# The density and mean nearest-neighbour distance of crystals that contain niobium

The values in the table were not taken from experiment but calculated with r2SCAN in VASP: they gave the density and mean nearest-neighbour distance of 12 crystals that contain niobium. We obtained the mean atomic mass from the formula of each crystal, not from the calculations.

```
crystal,structure,density (g/cm³),mean atomic mass (u),mean nearest-neighbour distance (Å)
ZrHfTa3NbC6,Cm,11.62,81,2.2326
Nb8C5,R-3m,7.69,62,2.1862
TaNbBi2,Imm2,12.47,173,2.8749
Nb4N,Pm-3m,8.12,77,2.3222
Nb4As3N,C2,7.89,76,2.4564
Hf2TiNbO8,Cmm2,7.31,52,2.0155
NbWAs2P2,Cm,8.14,81,2.5283
NbV3C4,Pm-3m,6.34,37,2.1263
NbReW,Cmmm,15.89,154,2.7193
Ti2TaNbCu2Ru2,Pmmm,9.70,87,2.6734
Nb2WMo2,R-3m,11.26,112,2.7525
Nb4C3N,Pmm2,7.69,53,2.2485
```

When the crystals were compared by mean atomic mass and by mean nearest-neighbour distance, a higher mean atomic mass was mostly matched by a larger mean nearest-neighbour distance. One exception was ZrHfTa3NbC6. Its mean atomic mass of 81 u was higher than the 76 u of Nb4As3N, but its mean nearest-neighbour distance of 2.2326 Å was smaller than the 2.4564 Å of Nb4As3N.